# Calculated distance to the site's neighbours and change in volume per atom of selenium-doped crystals

Listed here are 9 selenium-doped crystals together with their distance to the site's neighbours and change in volume per atom, each value having been calculated at the Stillinger-Weber level in LAMMPS 22 Jul 2025.

| crystal | crystal structure | defect | mean distance to neighbours (Å) | change in volume (%) |
|---|---|---|---|---|
| Cd3HgTe4 | P-43m | Se-doped, cell of 32 atoms | 2.6622 | -1.2 |
| ZnS | P6_3mc | Se-doped, cell of 32 atoms | 2.4211 | 1.3 |
| HgCdTe2 | P-4m2 | Se-doped, cell of 32 atoms | 2.6621 | -1.2 |
| ZnCdTe2 | P3m1 | Se-doped, cell of 36 atoms | 2.5901 | -1.1 |
| CdS | wurtzite | Se-doped, cell of 36 atoms | 2.5873 | 0.6 |
| Cd2HgTe3 | P3m1 | Se-doped, cell of 24 atoms | 2.6687 | -1.6 |
| ZnHgS2 | P3m1 | Se-doped, cell of 36 atoms | 2.5278 | 0.7 |
| HgS | zinc blende | Se-doped, cell of 32 atoms | 2.6125 | 0.6 |
| Cd2HgS3 | P3m1 | Se-doped, cell of 36 atoms | 2.5986 | 0.6 |

A larger change in volume per atom is usually accompanied by a smaller distance to the site's neighbours in this table. Not every crystal fits. Se-doped HgS has a larger change in volume per atom than Se-doped ZnCdTe2 (0.6 % against -1.1 %), but a larger distance to the site's neighbours (2.6125 Å against 2.5901 Å). The extremes of the distance to the site's neighbours in this set are Se-doped Cd2HgTe3, at 2.6687 Å, and Se-doped ZnS, at 2.4211 Å, the former being the largest and the latter the smallest. Those 3 crystals in the table that contain zinc average 2.5130 Å in distance to the site's neighbours, while the others average 2.6319 Å.